The table below lists the elastic constant C13, elastic constant C12, elastic constant C44 and density of 18 crystals of two elements, all calculated with WC in SIESTA.

| crystal | structure | C13 (GPa) | C12 (GPa) | C44 (GPa) | density (g/cm³) |
|---|---|---|---|---|---|
| MgPd | P4/mmm | 97.3 | 76 | 69.1 | 6.918 |
| GeSn | P3m1 | 30.2 | 36 | 23.5 | 5.414 |
| ZnS | P4_2/mnm | 58.1 | 74 | 25.5 | 3.904 |
| SiGe | P-6m2 | 28.3 | 46 | 40.9 | 3.850 |
| Li2Pt | P6/mmm | 42.5 | 38 | 19.4 | 8.645 |
| GeS2 | P3_121 | 8.0 | 28 | 15.8 | 3.330 |
| Li3Sb | P6_3/mmc | 1.3 | 16 | 17.3 | 3.001 |
| HfO2 | P4_2/mnm | 160.3 | 205 | 105.6 | 9.386 |
| WSi2 | I4/mmm | 95.9 | 118 | 206.6 | 9.852 |
| CuO | P4_2/mmc | 149.7 | 91 | 2.7 | 6.152 |
| SiC | P6_3mc | 53.9 | 109 | 160.1 | 3.168 |
| SrTe2 | I4/mcm | 22.2 | 43 | 21.3 | 5.620 |
| Al2S3 | R-3c | 58.1 | 67 | 53.6 | 2.865 |
| SrO | NiAs type | 34.1 | 73 | 40.5 | 5.217 |
| MgTe | wurtzite | 27.8 | 31 | 9.9 | 3.750 |
| ZnSe | wurtzite | 36.2 | 50 | 20.2 | 5.213 |
| ZnSe | P4_2/mnm | 47.4 | 57 | 17.8 | 4.931 |
| InSb | wurtzite | 24.7 | 32 | 16.2 | 5.581 |

- WSi2 has the highest elastic constant C44 in the table, 206.6 GPa, and CuO the lowest elastic constant C44, 2.7 GPa.
- On the whole, a higher elastic constant C12 goes with a higher elastic constant C44 in this table.
- An exception to the tendency is found in CuO and GeSn, where the elastic constant C12 is higher for CuO (91 GPa versus 36 GPa) while the elastic constant C44 of CuO is lower (2.7 GPa versus 23.5 GPa).
- A mean elastic constant C44 of 135.9 GPa is found for the 3 crystals that contain silicon, compared with 30.6 GPa for the others.